Crystals of space group C2/c compared by band gaps

For 11 crystals of space group C2/c, the band gaps were calculated in VASP 6.6.1 at the r2SCAN level and are listed below. Before these calculations, all structures were relaxed using PBEsol. Unlike the other columns, the mean atomic mass is taken from the formula rather than calculated.

| crystal | band gap (eV) | mean atomic mass (u) |
|---|---|---|
| TiTaWC3 | 0.000 | 74.8 |
| RbNaTiO3 | 4.084 | 34.1 |
| CsReN2F2 | 1.260 | 64.2 |
| Li2CO3 | 5.731 | 12.3 |
| FeHO2 | 1.322 | 22.2 |
| KFeSe2 | 0.943 | 63.2 |
| GdNbSe4 | 0.000 | 94.3 |
| In2O3 | 1.685 | 55.5 |
| NiPd3 | 0.000 | 94.5 |
| ScCuW2O8 | 0.897 | 50.3 |
| SbO2 | 2.650 | 51.3 |

As a general tendency, a larger band gap goes with a lower mean atomic mass in this table. Compare CsReN2F2 with ScCuW2O8. The band gap of CsReN2F2 is larger (1.260 eV against 0.897 eV), yet its mean atomic mass (64.2 u) is higher than that of ScCuW2O8 (50.3 u).